Screening of crystals that contain oxygen: maximum atomic spin moments

Calculations with PW91+U in VASP 6.6.1 provided the maximum atomic spin moments of 13 crystals that contain oxygen, which are presented in the following table. Structural relaxation was carried out beforehand with a different method, PBEsol. The column for mean atomic mass is derived from the chemical formulae rather than from the calculations.

\begin{tabular}{lrr}
\hline
crystal & mean atomic mass (u) & max. spin moment of an atom (μB) \\
\hline
CuRh2O4 (spinel) & 47.6 & 0.20 \\
TiTlSeO (Pmm2) & 86.8 & 0.36 \\
CsTiSeO (Pmm2) & 68.9 & 0.85 \\
NbVO4 (P-42\_1m) & 34.6 & 1.79 \\
La2TiCoO6 (P4/mmm) & 48.1 & 2.65 \\
Ca3VO4 (Pm-3m) & 29.4 & 2.66 \\
La2CoGeO6 (P4/mmm) & 50.5 & 2.74 \\
Nb2CoO6 (C2/m) & 37.9 & 2.75 \\
La2ZrCoO6 (P4/mmm) & 52.4 & 2.79 \\
Sr2MnGaO5F (Pmmm) & 39.9 & 3.00 \\
CdFeO2 (P4/mmm) & 50.1 & 3.70 \\
LaFeO3 (P3m1) & 48.6 & 4.25 \\
KEuHfWO6 (F-43m) & 64.9 & 6.74 \\
\hline
\end{tabular}

No consistent tendency in the mean atomic mass can be read from the maximum atomic spin moment for this set of crystals. The largest maximum atomic spin moment in the table belongs to KEuHfWO6, with 6.74 μB. At the other end of the range lies CuRh2O4, with 0.20 μB. Taking separately the 3 crystals that contain titanium, one finds a mean maximum atomic spin moment of 1.29 μB for them and of 3.06 μB for the rest.